This table gives maximum shift of a host atom, outward shift of the neighbours and defect formation energy for 6 point defects in crystals that contain silicon. They were computed in UPET at the PET-OMat-S level.

| crystal | crystal structure | defect | max. shift of a host atom (Å) | mean outward shift of neighbours (Å) | defect formation energy (eV) |
|---|---|---|---|---|---|
| SiGe2Sn | P3m1 | Ge-on-Si antisite (next to 1 Ge and 3 Si), cell of 32 atoms | 0.05 | 0.0 | -0.13 |
| Nb2VSi6 | C222 | Nb-on-V antisite, cell of 36 atoms | 0.06 | 0.0 | -0.28 |
| W2MoSi6 | Fmmm | Si vacancy (next to 3 Mo, 5 Si and 2 W), cell of 26 atoms | 0.11 | 0.0 | 2.25 |
| Si4GeSnN8 | Pm | Ge-on-Si antisite (site 3 of 4), cell of 28 atoms | 0.12 | 0.1 | 2.23 |
| Si7Ge | C2/m | Si vacancy (site 2 of 5), cell of 31 atoms | 0.44 | -0.3 | 3.39 |
| Si5Ge | P3m1 | Si vacancy (site 4 of 10), cell of 47 atoms | 0.68 | 0.4 | 3.23 |

Of all entries, the Si vacancy in Si5Ge has the largest maximum shift of a host atom (0.68 Å) and the Ge-on-Si antisite in SiGe2Sn the smallest (0.05 Å). Across the table, the maximum shift of a host atom tends to be larger in crystals whose defect formation energy is higher. The tendency does not hold for the Ge-on-Si antisite in SiGe2Sn and the Nb-on-V antisite in Nb2VSi6. Although the defect formation energy of the Ge-on-Si antisite in SiGe2Sn, -0.13 eV, is higher than that of the Nb-on-V antisite in Nb2VSi6, -0.28 eV, its maximum shift of a host atom of 0.05 Å is smaller than the 0.06 Å of the Nb-on-V antisite in Nb2VSi6. All defects are neutral. Their energies refer to atoms exchanged with the pure elements.